Table of gap between filled and empty levels and maximum atomic spin moment for molybdenum-doped crystals that contain oxygen

All entries in the table come from HSE06@PBE calculations in GPAW 26.7.0 and give the gap between filled and empty levels and maximum atomic spin moment of 6 molybdenum-doped crystals that contain oxygen. The geometries come from a prior relaxation with PBE.

| crystal | crystal structure | defect | gap between filled and empty levels (eV) | max. spin moment of an atom (μB) |
|---|---|---|---|---|
| Ta2O5 | Cmmm | Mo-doped, cell of 28 atoms | 1.8 | 0.77 |
| MgTa2O6 | P4_2/mnm | Mo-doped, cell of 36 atoms | 1.8 | 0.81 |
| TaNbO5 | Cm | Mo-doped, cell of 28 atoms | 1.7 | 0.76 |
| LaTaO4 | P2_1/c | Mo-doped, cell of 24 atoms | 1.6 | 0.74 |
| KSbO3 | R-3 | Mo-doped, cell of 40 atoms | 1.4 | 0.67 |
| NbBiO4 | P2/c | Mo-doped, cell of 24 atoms | 1.2 | 0.73 |

Across the table, a larger maximum atomic spin moment and a larger gap between filled and empty levels generally occur together. The trend does not hold for Mo-doped NbBiO4 and Mo-doped KSbO3, among others: Mo-doped NbBiO4 has the larger maximum atomic spin moment of the two (0.73 μB against 0.67 μB) but a smaller gap between filled and empty levels (1.2 eV against 1.4 eV).